# Defect formation energy and maximum shift of a host atom of point defects in crystals that contain aluminium

The table below lists 10 point defects in crystals that contain aluminium with their defect formation energy and maximum shift of a host atom, all calculated with r2SCAN in VASP.

| crystal | crystal structure | defect | defect formation energy (eV) | max. shift of a host atom (Å) |
|---|---|---|---|---|
| Sc4AlN5 | C2/m | Sc vacancy (site 1 of 2), cell of 29 atoms | 9.9 | 0.22 |
| AlCl3 | – | Al vacancy, sheet, cell of 31 atoms | 8.9 | 0.73 |
| Al3B5N8 | Cm | N vacancy (site 7 of 8), cell of 31 atoms | 6.7 | 0.20 |
| Al2CO | P-6m2 | Al vacancy (next to 3 C and 2 O), cell of 31 atoms | 6.0 | 0.19 |
| Al5InSb6 | Pm | Sb vacancy (site 5 of 6), cell of 23 atoms | 3.9 | 0.68 |
| AlMoB | Cmcm | Mo vacancy, cell of 29 atoms | 2.8 | 0.19 |
| AlN | zinc blende | Li interstitial, cell of 33 atoms | 2.7 | 0.10 |
| TiAl6W | C2/m | Ti-on-Al antisite (next to 8 Al, 1 Ti and 3 W), cell of 24 atoms | 0.9 | 0.04 |
| TaNb2Al9 | Immm | H interstitial, cell of 37 atoms | 0.7 | 0.07 |
| HfNb3Al2C2 | P3m1 | Nb-on-Hf antisite, cell of 32 atoms | 0.4 | 0.06 |

Crystals with a higher defect formation energy mostly have a larger maximum shift of a host atom as well, although this is a tendency rather than a strict rule. Not every pair follows this. Although the N vacancy in Al3B5N8 has a higher defect formation energy than the Sb vacancy in Al5InSb6 (6.7 eV against 3.9 eV), its maximum shift of a host atom is smaller (0.20 Å against 0.68 Å). All defects considered here are neutral. Their energies are given for atoms exchanged with the pure elements.